### Computed mean nearest-neighbour distance, density of states near the Fermi level, formation energy and density of crystals of four elements

The table below covers 13 crystals of four elements. Its columns give the mean nearest-neighbour distance, density of states near the Fermi level, formation energy and density. None of these values was measured. They come from PBE calculations in VASP.

| crystal | structure | mean nearest-neighbour distance (Å) | DOS within 0.2 eV of the Fermi level (states/eV per atom) | formation energy (eV/atom) | density (g/cm³) |
|---|---|---|---|---|---|
| MgNiPCl | I-4m2 | 2.43 | 0.8 | −0.4551 | 3.5 |
| BaLi2YO5 | P4/mmm | 2.07 | 1.1 | −2.0003 | 4.7 |
| Sr2RhS2O2 | Imm2 | 2.29 | 0.5 | −1.4672 | 4.7 |
| CaLi4HgSn2 | R-3m | 2.84 | 0.4 | −0.4166 | 5.0 |
| MgZr4AlC2 | P-6m2 | 2.52 | 0.6 | −0.6060 | 5.0 |
| Ti2V2PdSi3 | Pm | 2.47 | 0.8 | −0.4598 | 5.5 |
| Sr2TiMoO6 | I4/m | 2.14 | 0.3 | −2.7893 | 5.5 |
| GaGeBiSe4 | I-4m2 | 2.74 | 0.3 | −0.1961 | 6.2 |
| VMoSi2Ge2 | F222 | 2.53 | 0.6 | −0.2272 | 6.7 |
| Ba2TiPbO6 | P4/mmm | 2.21 | 0.0 | −2.3458 | 7.0 |
| Ce4CdCu2Au | Pmmm | 2.96 | 2.2 | −0.2197 | 9.2 |
| InCu3PdBi | P-6m2 | 2.65 | 0.3 | 0.0708 | 9.7 |
| Hf2WCN2 | P3m1 | 2.24 | 0.5 | −0.8459 | 13.9 |

Compare the mean nearest-neighbour distance with the formation energy. On the whole, a larger mean nearest-neighbour distance comes with a higher formation energy. CaLi4HgSn2 and InCu3PdBi break the pattern. CaLi4HgSn2 has the larger mean nearest-neighbour distance, at 2.84 Å against 2.65 Å. Its formation energy, −0.4166 eV/atom, is lower than the 0.0708 eV/atom of InCu3PdBi. The formation energy spans a range from −2.7893 eV/atom for Sr2TiMoO6 to 0.0708 eV/atom for InCu3PdBi.